The table below lists the longitudinal speed of sound and elastic constant C33 of 9 crystals of three elements. All values were calculated with PBEsol in VASP 6.6.1.

| crystal | structure | longitudinal speed of sound (km/s) | C33 (GPa) |
|---|---|---|---|
| Hf2AlC | R-3m | 5.16 | 250.8 |
| ZnSiP2 | I-42d | 6.96 | 142.6 |
| LiSbSe2 | R-3m | 3.85 | 61.6 |
| MgZnO2 | I4_1/amd | 7.52 | 262.4 |
| Al2TeC | P-4m2 | 5.85 | 143.8 |
| La2SeO2 | P-3m1 | 5.13 | 167.5 |
| TiAlN2 | P4/mmm | 10.60 | 468.4 |
| ScCu2Si2 | I4/mmm | 6.59 | 246.3 |
| Zn2CdTe3 | P3m1 | 3.54 | 84.7 |

The highest longitudinal speed of sound in the table belongs to TiAlN2, with 10.60 km/s, and the lowest longitudinal speed of sound to Zn2CdTe3, with 3.54 km/s. In most cases, a higher longitudinal speed of sound goes together with a higher elastic constant C33. ZnSiP2 is an exception to this trend: its longitudinal speed of sound is higher than that of Hf2AlC (6.96 km/s against 5.16 km/s), yet its elastic constant C33 is lower (142.6 GPa against 250.8 GPa).